This table gives Poisson's ratio and mean nearest-neighbour distance for 15 crystals that contain silicon. Calculations done in MACE at the MACE-MPA-0 level. Not computed: mean atomic mass. It is fixed by the formula.

| crystal | structure | Poisson's ratio | mean atomic mass (u) | mean nearest-neighbour distance (Å) |
|---|---|---|---|---|
| Si2CO6 | C2 | 0.1960 | 18 | 1.50 |
| Sc2CdSi2O8 | P-3c1 | 0.3753 | 30 | 1.74 |
| Si11Ge | Cm | 0.2450 | 32 | 2.37 |
| GaCuSiSnO6 | R3 | 0.3280 | 38 | 1.89 |
| YTaSiGeO8 | I-4m2 | 0.3276 | 42 | 1.79 |
| CoNiRu2Si8 | C2/m | 0.3748 | 45 | 2.33 |
| SrSi2 | R-3m | 0.2477 | 48 | 2.71 |
| Hf2SiGeO8 | P2/c | 0.3109 | 49 | 1.77 |
| Ti2Ni2SiGe | P2_1/m | 0.2881 | 52 | 2.42 |
| Ni2Ru2Si3Ge | Pm | 0.2709 | 60 | 2.39 |
| ZrNbSi2 | Pm | 0.2582 | 60 | 2.54 |
| CoPtSi2 | P2_1 | 0.4012 | 78 | 2.37 |
| PdIrSi2 | Pmn2_1 | 0.3104 | 89 | 2.42 |
| Ta3MoSi2 | Fmm2 | 0.3149 | 116 | 2.58 |
| Pt6Si3Ge | C2/m | 0.3629 | 133 | 2.50 |

Largest value of mean nearest-neighbour distance is for SrSi2 (2.71 Å). Smallest is for Si2CO6 (1.50 Å). Mean atomic mass and mean nearest-neighbour distance tend to rise together here. There are exceptions.

Not all pairs follow. For CoPtSi2, mean atomic mass is 78 u and mean nearest-neighbour distance is 2.37 Å. For SrSi2, mean atomic mass is 48 u and mean nearest-neighbour distance is 2.71 Å. So the higher mean atomic mass comes with the smaller mean nearest-neighbour distance here. Hf2SiGeO8 and Si11Ge are another exception. Hf2SiGeO8 has the higher mean atomic mass (49 u against 32 u), but its mean nearest-neighbour distance is smaller (1.77 Å against 2.37 Å).